### Calculated mean nearest-neighbour distance and formation energy for crystals of space group Cmmm that contain sulfur

Quantum ESPRESSO calculations with PBE gave the mean nearest-neighbour distance and formation energy of the 9 crystals of space group Cmmm that contain sulfur set out in the table.

```
crystal  mean nearest-neighbour distance (Å)  formation energy (eV/atom)
RuPbS4                                2.4160                      0.0433
IrSO                                  2.1211                     −0.3804
RuSO                                  2.1047                     −0.5127
Ta2S5                                 2.3924                     −0.6442
ZrSiS4                                2.3721                     −0.8580
ZrTi3S8                               2.3911                     −1.2445
Mg5ZnS6                               2.5881                     −1.2828
BaS2                                  2.5051                     −1.3988
TiSO                                  2.1146                     −2.0069
```

The mean nearest-neighbour distance is largest for Mg5ZnS6 (2.5881 Å) and smallest for RuSO (2.1047 Å). As far as this table goes, knowing the formation energy of a crystal tells one little about its mean nearest-neighbour distance.